The table lists the mean nearest-neighbour distance, net spin moment per atom and formation energy of 8 crystals that contain zinc, all calculated with PBEsol in VASP 6.6.1.

```
crystal    structure  mean nearest-neighbour distance (Å)  net moment per atom (μB)  formation energy (eV/atom)
MnZn2Ge2        Imm2                                 2.46                       0.6                       0.200
EuZn2BiP        P3m1                                 2.61                       1.4                      −0.460
Zn2FeW        P4/mmm                                 2.61                       0.7                       0.176
MnZnTe2        P-6m2                                 2.68                       1.2                       0.007
Ti2ZnNiO6         R3                                 1.90                       0.2                      −2.326
ZnFeO2        P4/mmm                                 2.11                       1.0                      −1.077
Mg2ZnCuO4       P4mm                                 2.09                       0.1                      −1.870
Zn2RhRu      Heusler                                 2.58                       0.2                      −0.047
```

There is a tendency for the mean nearest-neighbour distance to be larger in crystals whose formation energy is higher. Compare MnZn2Ge2 with EuZn2BiP: a higher formation energy for MnZn2Ge2 (0.200 eV/atom against −0.460 eV/atom) comes with a smaller mean nearest-neighbour distance (2.46 Å against 2.61 Å). Of all entries, MnZn2Ge2 shows the highest formation energy and Ti2ZnNiO6 the lowest formation energy. The 3 crystals that contain oxygen have a mean formation energy of −1.758 eV/atom, the others one of −0.025 eV/atom.